### Computed elastic constant C11 and mean nearest-neighbour distance across crystals that contain boron

For 8 crystals that contain boron, elastic constant C11 and mean nearest-neighbour distance were calculated with UPET at the PET-OMAD-S level, and the results are collected below.

| crystal | structure | C11 (GPa) | mean nearest-neighbour distance (Å) |
|---|---|---|---|
| B7PN6 | I-4m2 | 707 | 1.5899 |
| InBN2 | R3m | 83 | 1.7031 |
| B4Sb2AsP | R3m | 235 | 2.0696 |
| B5Sb4As | R3m | 206 | 2.1981 |
| AlBAs2 | P-4m2 | 166 | 2.2163 |
| Al3BAs4 | R3m | 130 | 2.3106 |
| Hf2BC | R-3m | 356 | 2.3297 |
| Nb2BAs | P6_3/mmc | 283 | 2.3691 |

Ranked by mean nearest-neighbour distance, Nb2BAs stands at the top with 2.3691 Å and B7PN6 at the bottom with 1.5899 Å. In this table, elastic constant C11 and mean nearest-neighbour distance show no clear relation to each other.